We report the mean nearest-neighbour distance and surface energy of 12 films that contain cadmium. The values were obtained from PET-OMat-S calculations in UPET.

| crystal | crystal structure | film | mean nearest-neighbour distance (Å) | surface energy (J/m²) |
|---|---|---|---|---|
| MgCdTe2(11-20) | P3m1 | 4.6 Å | 2.766 | 0.20 |
| CdTe(110) | zinc blende | 6.9 Å | 2.820 | 0.21 |
| CdSiAs2(11-20) | R3m | 4.2 Å | 2.382 | 0.21 |
| CdPbSeS(10-10) | P6_3mc | 3.6 Å | 2.632 | 0.22 |
| Zn2CdHgS4(11-20) | P3m1 | 10.0 Å | 2.392 | 0.23 |
| ZnCd3Se2S2(11-20) | R3m | 6.2 Å | 2.487 | 0.28 |
| Cd3SeS2(11-20) | P3m1 | 6.4 Å | 2.534 | 0.34 |
| CdSiTeC(11-20) | R3m | 3.9 Å | 2.046 | 0.34 |
| CdGeAs2(110) | I-42d | 4.2 Å | 2.448 | 0.39 |
| ZnCdO2(11-20) | R3m | 10.1 Å | 2.009 | 0.61 |
| YCd2(11-20) | P6/mmm | 7.4 Å | 3.036 | 0.92 |
| Hf4CdPt(100) | C2/m | 22.6 Å | 2.884 | 2.09 |

The surface energy is highest for Hf4CdPt(100) and lowest for MgCdTe2(11-20). In this table, the mean nearest-neighbour distance and the surface energy show no clear relation.